### Minimum direct gap and ionisation energy of films that contain tellurium

For 7 films that contain tellurium we calculated the minimum direct gap and ionisation energy with PBE+D4 in VASP, and the table collects those values. The structures weren't relaxed again. They had been relaxed with PBEsol before.

| crystal | crystal structure | film | minimum direct gap (eV) | ionisation energy (eV) |
|---|---|---|---|---|
| Bi2TeO2(101) | I4/mmm | 3.8 Å | 1.45 | 4.543 |
| BiSb3Te5Se(010) | Cm | 8.5 Å | 0.89 | 4.755 |
| Hg2TeSe(110) | Pmc2_1 | 7.7 Å | 0.64 | 5.030 |
| MgZn2Te3(100) | – | 11 Å, Te at the surface | 2.01 | 5.334 |
| Mg5Zn10Te9Se6(100) | – | 11 Å, Se at the surface | 1.61 | 5.419 |
| MgCdTe2(11-20) | R3m | 6.9 Å | 1.94 | 5.429 |
| BaAl2Te4(100) | I422 | 8.5 Å | 2.07 | 5.461 |

Now compare minimum direct gap with ionisation energy: crystals with a larger minimum direct gap mostly have a higher ionisation energy too. If you compare Bi2TeO2(101) with Hg2TeSe(110), it goes against the trend. Bi2TeO2(101) has the larger minimum direct gap (1.45 eV against 0.64 eV), and still its ionisation energy (4.543 eV) is lower than that of Hg2TeSe(110) (5.030 eV). The minimum direct gap spans from 0.64 eV for Hg2TeSe(110) up to 2.07 eV for BaAl2Te4(100).